Computed volume per atom and density for a set of crystals that contain sulfur

The 18 crystals that contain sulfur below are listed with their volume per atom and density, computed by PET-OMAD-S in UPET. The mean atomic mass is fixed by the formula and does not depend on the calculations.

| crystal | structure | volume per atom (Å³) | mean atomic mass (u) | density (g/cm³) |
|---|---|---|---|---|
| Au2S | Pn-3m | 23.850 | 142.0 | 9.9 |
| Mg3Cd3Se5S | P3m1 | 26.550 | 69.8 | 4.4 |
| CdS | R3m | 24.747 | 72.2 | 4.8 |
| Cd6Te3Se2S | Cm | 30.453 | 103.9 | 5.7 |
| HgSnPb3S5 | I4mm | 24.364 | 110.1 | 7.5 |
| Al2CS | R-3m | 12.006 | 24.5 | 3.4 |
| ZnSO4 | F-43m | 19.747 | 26.9 | 2.3 |
| LiTa2AgS6 | Cmmm | 19.682 | 66.9 | 5.6 |
| Cd4SeS3 | R-3m | 20.370 | 78.1 | 6.4 |
| ZrTiS4 | P-4m2 | 18.781 | 44.6 | 3.9 |
| Zn2Be2Te2SeS | P3m1 | 21.640 | 64.4 | 4.9 |
| Cd8TeSe4S3 | R3m | 27.513 | 89.9 | 5.4 |
| Ti2CS | P6_3/mmc | 12.085 | 35.0 | 4.8 |
| MgHgSnSe2S2 | C2 | 26.641 | 80.8 | 5.0 |
| BeCd3SeS3 | R3m | 22.787 | 65.2 | 4.7 |
| YPbPS | P4/mmm | 23.630 | 89.8 | 6.3 |
| Zr3HfSi4Se2S2 | I4mm | 17.184 | 65.5 | 6.3 |
| NbAu3SeS3 | R3m | 25.829 | 107.4 | 6.9 |

The volume per atom is largest for Cd6Te3Se2S and smallest for Al2CS, at 30.453 Å³ and 12.006 Å³ respectively. Crystals with a larger volume per atom tend to have a higher mean atomic mass.

Counter to this, MgHgSnSe2S2 combines a larger volume per atom than Au2S (26.641 Å³ against 23.850 Å³) with a lower mean atomic mass (80.8 u against 142.0 u). Similar volume per atom does not imply similar mean atomic mass: Au2S and YPbPS have values of volume per atom of 23.850 Å³ and 23.630 Å³, yet values of mean atomic mass of 142.0 u and 89.8 u.